This table collects calculated Fermi velocity and c-axis phonon-limited resistivity at 300 K for 7 crystals that contain copper, obtained with r2SCAN as implemented in the unnamed code.

```
crystal  structure  mean Fermi velocity (×10⁵ m/s)  c-axis phonon-limited resistivity at 300 K (μΩ cm)
CuSn     NiAs type                          11.946                                                7.27
AlCu2Ag       P4mm                          11.360                                                5.86
CuPt2       I4/mmm                           3.698                                               11.93
AlNiCu2     P4/mmm                           5.809                                                9.19
CuRu       WC type                           3.723                                               20.81
TiCu2       P6/mmm                           4.335                                               16.34
Al2Cu    CdI2 type                           9.765                                                7.62
```

On the whole, the c-axis phonon-limited resistivity at 300 K runs against the Fermi velocity, with a higher Fermi velocity usually accompanied by a lower c-axis phonon-limited resistivity at 300 K. This does not hold for CuSn and AlCu2Ag. The Fermi velocity of CuSn is higher (11.946 ×10⁵ m/s against 11.360 ×10⁵ m/s), while its c-axis phonon-limited resistivity at 300 K is higher (7.27 μΩ cm against 5.86 μΩ cm).

The Fermi velocity ranges from 3.698 ×10⁵ m/s for CuPt2 to 11.946 ×10⁵ m/s for CuSn. For CuPt2 and CuRu, the Fermi velocity is nearly identical (3.698 ×10⁵ m/s, 3.723 ×10⁵ m/s), while the c-axis phonon-limited resistivity at 300 K is 11.93 μΩ cm and 20.81 μΩ cm respectively.